Crystals of space group P2/m that contain sulfur: mean nearest-neighbour distance, density and formation energy

Calculated mean nearest-neighbour distance, density and formation energy are tabulated for 11 crystals of space group P2/m that contain sulfur. Calculations were done with PBEsol in VASP. The mean atomic mass is not a calculated result. It follows from the formula.

```
crystal,mean nearest-neighbour distance (Å),density (g/cm³),mean atomic mass (u),formation energy (eV/atom)
Bi4P4Te3S3,2.56,6.9,103,0.08
ScAlSeS2,2.43,3.3,43,-1.18
Sn4TeSeS2,2.91,5.9,93,-0.40
ScGaSeS2,2.45,4.0,52,-0.97
Mg2ZnCd3S6,2.58,4.8,54,-0.82
ScTlSeS,2.75,6.3,90,-1.31
AlCuSO,2.03,4.4,35,-1.22
ZrHf3Sn4S16,2.54,4.9,67,-0.95
Ca2Mg4Se3S3,2.70,3.5,43,-1.59
NiReS4,2.26,6.9,62,-0.38
Ge2Sn4Se3S3,2.84,5.6,79,-0.36
```

A tendency is seen: as the mean atomic mass rises, the density mostly rises with it. The trend is not followed by Sn4TeSeS2 and NiReS4. The mean atomic mass of Sn4TeSeS2 is higher (93 u, against 62 u for NiReS4), while the density of Sn4TeSeS2, at 5.9 g/cm³, is lower than the 6.9 g/cm³ of NiReS4. Volume per atom: 26.0 Å³ for Sn4TeSeS2, 14.9 Å³ for NiReS4. This accounts for the lower density of Sn4TeSeS2, even though its atoms are heavier, because density is mean atomic mass divided by volume per atom.

Calculations like these leave open whether all of the crystals can be made. Some of them are only known on paper.